Crystals that contain molybdenum: Fermi velocity, maximum atomic spin moment and density of states near the Fermi level

Using GPAW 26.7.0 with PBEsol, we computed the Fermi velocity, maximum atomic spin moment and density of states near the Fermi level of 7 crystals that contain molybdenum. The results are listed in the table. Unlike the other columns, the mean atomic mass did not come from the calculations, since it follows from the formula alone.

| crystal | mean Fermi velocity (×10⁵ m/s) | mean atomic mass (u) | max. spin moment of an atom (μB) | DOS within 0.2 eV of the Fermi level (states/eV per atom) |
|---|---|---|---|---|
| Ti3Mo (Fm-3m) | 3.0 | 59.9 | 0.00 | 2.09 |
| Ag3Mo (Fm-3m) | 1.7 | 104.9 | 0.51 | 1.14 |
| CoW2Mo (Heusler) | 2.5 | 130.6 | 1.15 | 0.99 |
| Co2RhMo (P4/mmm) | 2.8 | 79.2 | 0.35 | 0.85 |
| InFeCuMo (P4mm) | 2.9 | 82.5 | 2.16 | 0.80 |
| MnMoSeS (P3m1) | 3.5 | 65.5 | 1.90 | 0.74 |
| ZnFeCuMo (P4mm) | 3.5 | 70.2 | 2.41 | 0.61 |

When the crystals were compared, those with a higher Fermi velocity mostly had a lower mean atomic mass. This did not hold for ZnFeCuMo and Ti3Mo. The Fermi velocity of ZnFeCuMo was higher, 3.5 ×10⁵ m/s against 3.0 ×10⁵ m/s, yet its mean atomic mass was higher, 70.2 u against 59.9 u.